Calculated gap between filled and empty levels and maximum atomic spin moment of point defects in crystals that contain cadmium

This table holds 10 point defects in crystals that contain cadmium. Each row gives the gap between filled and empty levels and maximum atomic spin moment, calculated with HSE06 in the unnamed plane-wave code. Before these calculations we relax all structures with r2SCAN.

```
crystal     crystal structure                               defect  gap between filled and empty levels (eV)  max. spin moment of an atom (μB)
CdSiAs2                 I-42d           Au-doped, cell of 40 atoms                                       0.1                              0.16
InCd2AgS4               I-42m           Pb-doped, cell of 40 atoms                                       0.4                              0.16
CdAg2SiS4              Pmn2_1           Ga-doped, cell of 32 atoms                                       0.4                              0.25
CdSiN2                 Pna2_1            C-doped, cell of 32 atoms                                       1.2                              0.38
Ga2CdO4                spinel         Ga vacancy, cell of 27 atoms                                       0.4                              0.44
CdSnO3                    R-3            N-doped, cell of 40 atoms                                       2.3                              0.74
Cd2SnO4                  Pbam         Sn vacancy, cell of 27 atoms                                       0.7                              0.89
Mg2ZnCd3O6                 Cm           Ni-doped, cell of 24 atoms                                       1.7                              1.64
MnCdSe2                    Cm  Mn-on-Cd antisite, cell of 32 atoms                                       2.0                              4.41
CdTe                   P3_121           Mn-doped, cell of 24 atoms                                       0.9                              4.64
```

Group the crystals. Those that contain silicon (3 of them) average 0.26 μB in maximum atomic spin moment. The remaining ones average 1.85 μB. As a rule, a larger maximum atomic spin moment comes with a larger gap between filled and empty levels. The rule is a tendency, not a law. An exception is Mn-doped CdTe against N-doped CdSnO3: Mn-doped CdTe has the larger maximum atomic spin moment of the two (4.64 μB against 0.74 μB), yet its gap between filled and empty levels of 0.9 eV is smaller than that of N-doped CdSnO3 (2.3 eV).